**Calculated density, volume per atom and shortest interatomic distance for crystals of two elements**

For 8 crystals of two elements, the density, volume per atom and shortest interatomic distance given below were calculated with PBEsol using the unnamed code. The mean atomic mass is not a result of the calculations. It follows from the formula.

| crystal | density (g/cm³) | mean atomic mass (u) | volume per atom (Å³) | shortest distance (Å) |
|---|---|---|---|---|
| GaIr (CsCl type) | 15.8 | 131 | 13.8 | 2.615 |
| MnAu2 (I4/mmm) | 15.5 | 150 | 16.0 | 2.738 |
| HfO2 (rutile) | 9.3 | 70 | 12.5 | 2.084 |
| NbN (P6_3/mmc) | 8.4 | 53 | 10.6 | 2.185 |
| Zn6Mo (Fm-3m) | 7.5 | 70 | 15.5 | 2.679 |
| Cr2C (P4/nmm) | 7.2 | 39 | 8.9 | 2.032 |
| ScAs (rock salt) | 5.0 | 60 | 19.8 | 2.705 |
| AlAs (zinc blende) | 3.7 | 51 | 22.8 | 2.457 |

Among these crystals, AlAs has the lowest density, 3.7 g/cm³, while that of GaIr is highest, 15.8 g/cm³. Comparing any two crystals, the one with the higher mean atomic mass usually has the higher density too. The tendency does not hold for MnAu2 and GaIr. Although MnAu2 has the higher mean atomic mass, 150 u compared with 131 u, its density of 15.5 g/cm³ is lower than the 15.8 g/cm³ of GaIr.